**Mean nearest-neighbour distance, surface energy and work function of films that contain lanthanum**

We take 11 films that contain lanthanum and compare their mean nearest-neighbour distance, surface energy and work function, calculated with LDA using CP2K 2026.2.

<table>
<tr><th>crystal</th><th>crystal structure</th><th>film</th><th>mean nearest-neighbour distance (Å)</th><th>surface energy (J/m²)</th><th>work function (eV)</th></tr>
<tr><td>LaB6(110)</td><td>Pm-3m</td><td>11.7 Å</td><td>1.8458</td><td>3.16</td><td>5.27</td></tr>
<tr><td>LaCo2B2(100)</td><td>I4/mmm</td><td>7.1 Å</td><td>2.1021</td><td>2.62</td><td>4.24</td></tr>
<tr><td>LaGa3Cu(100)</td><td>I4mm</td><td>6.4 Å</td><td>2.5718</td><td>1.34</td><td>4.11</td></tr>
<tr><td>LaHg2(11-20)</td><td>P6/mmm</td><td>7.5 Å</td><td>3.0283</td><td>1.13</td><td>4.10</td></tr>
<tr><td>LaNi2P2(100)</td><td>I4/mmm</td><td>6.0 Å</td><td>2.3292</td><td>1.68</td><td>4.02</td></tr>
<tr><td>LaNi2Ge2(100)</td><td>I4/mmm</td><td>6.2 Å</td><td>2.4263</td><td>1.62</td><td>3.87</td></tr>
<tr><td>LaNi2Si(11-20)</td><td>R-3m</td><td>6.0 Å</td><td>2.4023</td><td>1.78</td><td>3.85</td></tr>
<tr><td>LaAl2Ge2(11-20)</td><td>P-3m1</td><td>6.4 Å</td><td>2.6084</td><td>1.07</td><td>3.81</td></tr>
<tr><td>La3Pb7(100)</td><td>Cmmm</td><td>9.5 Å</td><td>3.2042</td><td>0.83</td><td>3.77</td></tr>
<tr><td>La2Ni2I(11-20)</td><td>P-6m2</td><td>6.1 Å</td><td>2.7287</td><td>1.14</td><td>3.33</td></tr>
<tr><td>LaC2(110)</td><td>I4/mmm</td><td>8.4 Å</td><td>1.7253</td><td>0.76</td><td>2.88</td></tr>
</table>

Crystals with a higher surface energy tend to have a larger work function as well, though not in every case. Compare LaNi2Si(11-20) and LaGa3Cu(100). The surface energy of LaNi2Si(11-20) is higher (1.78 J/m² against 1.34 J/m²), but its work function is smaller (3.85 eV against 4.11 eV). Looking at work function, the range runs from 2.88 eV for LaC2(110) up to 5.27 eV for LaB6(110).